## Computed surface energy and mean nearest-neighbour distance of selected films that contain titanium

Table contents: surface energy and mean nearest-neighbour distance of 13 films that contain titanium, from PBE calculations performed with the unnamed code.

```
crystal	crystal structure	film	surface energy (J/m²)	mean nearest-neighbour distance (Å)
TiVO4(100)	I-4m2	3.8 Å	0.4	1.814
HfTiO4(001)	P2/c	7.7 Å	1.0	1.943
HfTiCN(11-20)	R3m	6.3 Å	3.0	2.039
CaTiTeO2(11-20)	P3m1	3.7 Å	0.3	2.085
TiTaC2(11-20)	R-3m	9.4 Å	3.5	2.134
TiPtSi(010)	Pnma	9.5 Å	2.2	2.470
TiReSi(10-10)	P-62m	7.9 Å	2.7	2.497
TiGe(0001)	P6_3/mmc	15.2 Å	1.2	2.526
TiSe(001)	Pnma	12.5 Å	1.1	2.532
HfTiNi2Sn2(110)	Pmn2_1	11.5 Å	2.0	2.542
Ti3Pd5(110)	P4/mmm	11.7 Å	1.5	2.624
TiAl3(100)	I4/mmm	3.9 Å	1.7	2.694
HfTi2(100)	C2/m	15.9 Å	2.1	2.872
```

The data give no consistent trend linking mean nearest-neighbour distance to surface energy. The surface energy averages 0.6 J/m² over the 3 entries that contain oxygen and 2.1 J/m² over all other entries. The highest surface energy is found for TiTaC2(11-20), the lowest surface energy for CaTiTeO2(11-20).